Below are 7 crystals of space group P-4m2 that contain phosphorus. For each one, UPET 0.3.1 calculations at the PET-OMat-S level give the lattice parameter a, elastic constant C12 and basal-plane lattice thermal conductivity at 300 K shown.

| crystal | a (Å) | C12 (GPa) | basal-plane lattice thermal conductivity at 300 K (W/(m K)) |
|---|---|---|---|
| B2SbP | 3.47 | 31.9 | 195 |
| GaBP2 | 3.51 | 39.5 | 77 |
| GaAlP2 | 3.90 | 27.3 | 48 |
| Al3AsP2 | 3.95 | 29.9 | 47 |
| Al2AsP | 3.97 | 28.2 | 58 |
| Al2SbP | 4.14 | 23.4 | 36 |
| In3AsP2 | 4.27 | 21.7 | 31 |

- GaBP2 has the highest elastic constant C12 in the table, 39.5 GPa, and In3AsP2 has the lowest, 21.7 GPa.
- In general, a larger lattice parameter a goes with a lower elastic constant C12 in this table.
- Compare GaBP2 and B2SbP: the lattice parameter a is 3.51 Å for GaBP2 and 3.47 Å for B2SbP, while the elastic constant C12 is 39.5 GPa and 31.9 GPa. So GaBP2 has the larger lattice parameter a but a higher elastic constant C12.